Crystals of space group P4/mmm: calculated net spin moments per atom

Here we compare 9 crystals of space group P4/mmm in terms of their net spin moments per atom. The values were computed with PBE, using FLEUR. All structures were first relaxed with PBEsol and then used as they were. The mean atomic mass is included for reference. It comes from the formula, not from the calculations.

<table>
<tr><th>crystal</th><th>mean atomic mass (u)</th><th>net moment per atom (μB)</th></tr>
<tr><td>Er2ZnSi</td><td>107</td><td>1.21</td></tr>
<tr><td>MnPd</td><td>81</td><td>0.00</td></tr>
<tr><td>Fe2CoPd5</td><td>88</td><td>1.22</td></tr>
<tr><td>MnAl</td><td>41</td><td>0.00</td></tr>
<tr><td>CoRh</td><td>81</td><td>0.83</td></tr>
<tr><td>BaHfFe2O6</td><td>52</td><td>0.42</td></tr>
<tr><td>Mn2GaNiN</td><td>50</td><td>0.65</td></tr>
<tr><td>Eu2TeS</td><td>116</td><td>3.48</td></tr>
<tr><td>Co7Pd6Pt</td><td>89</td><td>1.12</td></tr>
</table>

There is a general tendency for the net spin moment per atom to be larger where the mean atomic mass is higher. A counterexample is provided by MnPd and Mn2GaNiN. With a mean atomic mass of 81 u, MnPd lies above Mn2GaNiN at 50 u, but its net spin moment per atom, at 0.00 μB, is smaller than the 0.65 μB found for Mn2GaNiN. Averaged over the 3 crystals that contain manganese, the net spin moment per atom is 0.22 μB, compared with 1.38 μB for the remaining ones.